Listed: band gap, density and mean nearest-neighbour distance of 11 crystals of three elements, computed with LAK in VASP.

| crystal | structure | band gap (eV) | density (g/cm³) | mean nearest-neighbour distance (Å) |
|---|---|---|---|---|
| AgNO3 | R-3c | 2.11 | 4.2 | 1.51 |
| YAlO3 | R-3c | 5.73 | 5.3 | 1.97 |
| YNbO4 | Cmmm | 2.70 | 5.0 | 2.04 |
| TiTa3C4 | Cmmm | 0.00 | 11.9 | 2.23 |
| RbCaF3 | cubic perovskite | 7.22 | 3.4 | 2.41 |
| NbNiSi | half-Heusler | 0.00 | 6.4 | 2.48 |
| Cd3SeO2 | P-3m1 | 0.00 | 7.3 | 2.52 |
| Al2InAs3 | I-4m2 | 1.76 | 4.3 | 2.52 |
| TiVGe2 | R-3m | 0.00 | 6.0 | 2.55 |
| AlIn3Sb4 | Pm | 0.27 | 5.0 | 2.81 |
| Ba3SnO | Pm-3m | 0.00 | 5.3 | 3.00 |

A tendency is seen: as the band gap rises, the density mostly falls. Compare YAlO3 (band gap 5.73 eV, density 5.3 g/cm³) with Al2InAs3 (band gap 1.76 eV, density 4.3 g/cm³). YAlO3 has the larger band gap, yet the higher density. TiTa3C4 has the highest density in the table, at 11.9 g/cm³. RbCaF3 has the lowest, at 3.4 g/cm³.